### Computed density of states near the Fermi level and Fermi velocity across crystals that contain lead

For 9 crystals that contain lead, the density of states near the Fermi level and Fermi velocity were calculated with PBEsol using Elk, and the results are given below. The crystal structures were relaxed beforehand with a different method, r2SCAN. The mean atomic mass is not a calculated result but follows from the formula.

```
crystal             mean atomic mass (u)  DOS within 0.2 eV of the Fermi level (states/eV per atom)  mean Fermi velocity (×10⁵ m/s)
GePb (zinc blende)                 139.9                                                        0.2                           8.290
SiPb3 (P-4m2)                      162.4                                                        0.3                           6.045
RhPb (NiAs type)                   155.1                                                        0.4                           7.307
Ga2Pb (CdI2 type)                  115.5                                                        0.4                          12.271
Al2Pb (CdI2 type)                   87.1                                                        0.5                          11.993
SiPb (I-4m2)                       117.6                                                        0.5                          11.636
IrPb (NiAs type)                   199.7                                                        0.5                           6.033
PtPb (NiAs type)                   201.1                                                        0.5                           7.664
PdPb (NiAs type)                   156.8                                                        0.5                           7.832
```

Where the mean atomic mass is higher, the Fermi velocity is usually lower. The tendency does not hold for PtPb and SiPb3. With 201.1 u against 162.4 u, PtPb leads in mean atomic mass, while its Fermi velocity of 7.664 ×10⁵ m/s is higher than the 6.045 ×10⁵ m/s of SiPb3. Of all entries, Ga2Pb has the highest Fermi velocity, 12.271 ×10⁵ m/s, and IrPb the lowest, 6.033 ×10⁵ m/s.